Here we collect Poisson's ratio, elastic constant C44 and transverse speed of sound of 8 crystals that contain bromine, each value calculated with MACE-MPA-0 using MACE.

```
crystal             Poisson's ratio  C44 (GPa)  transverse speed of sound (km/s)
Rb2PtBr6 (Fm-3m)              0.272        5.1                               1.2
CaCdAsBr (P-6m2)              0.405        7.5                               1.4
NaBr (rock salt)              0.247        9.8                               1.9
Mg2SnPBr3 (P4/mmm)            0.270       14.5                               2.2
SbBrO2 (P4/mmm)               0.240       19.7                               3.2
KBa2BrO6 (Fm-3m)              0.285       25.5                               2.6
NaSr2BrO6 (Fm-3m)             0.268       42.8                               3.2
Ba2LiBrO6 (Fm-3m)             0.279       60.5                               2.8
```

Averaged over the 4 crystals that contain oxygen, the transverse speed of sound is 3.0 km/s, against 1.7 km/s for the rest. We see a general tendency for a higher elastic constant C44 to go with a higher transverse speed of sound. Ba2LiBrO6 and SbBrO2 do not fit the tendency. With the higher elastic constant C44 (60.5 GPa against 19.7 GPa), Ba2LiBrO6 still has the lower transverse speed of sound (2.8 km/s against 3.2 km/s).